Calculated density, band gap and volume per atom of crystals of four elements

The table below lists the density, band gap and volume per atom of 12 crystals of four elements, all calculated with r2SCAN in VASP 6.6.1.

```
crystal      structure  density (g/cm³)  band gap (eV)  volume per atom (Å³)
ZnInSbTe           R3m             5.55          0.623                32.123
GaIn2As2P         Imm2             5.20          0.459                25.568
Mg4CdSe3S2       I-4m2             3.37          2.649                25.185
Hg4TeSeS2         Pmmm             9.39          0.000                23.719
BaSbPO2         P4/mmm             5.85          0.000                18.285
Zr2Si3Sn2C3       P3m1             5.42          0.000                16.544
Ba3Zr2HfO9        Cmmm             6.89          3.827                14.734
MgZn2CdO4         Amm2             5.10          1.149                13.488
Al4NiCu2Pt        Pmmm             7.80          0.000                13.004
Na2TaNbO6        Fm-3m             5.61          2.373                12.307
K2NbVO6          Fm-3m             4.47          0.845                11.802
K3TaV2O9        P4/mmm             5.19          0.258                11.612
```

Of all the crystals here, ZnInSbTe has the largest volume per atom, at 32.123 Å³, and K3TaV2O9 the smallest volume per atom, at 11.612 Å³. As far as this table goes, the density and the volume per atom seem to be unrelated. A useful relation underlies all of this: density equals the mean atomic mass divided by the volume per atom. In practical units, u over Å³ times 1.6605 gives g/cm³. Those 6 crystals that contain oxygen come out at 13.705 Å³ for the mean volume per atom, and the remaining crystals at 22.691 Å³.

Calculations of this type do not settle whether every crystal listed here can be made, and some of them are purely hypothetical.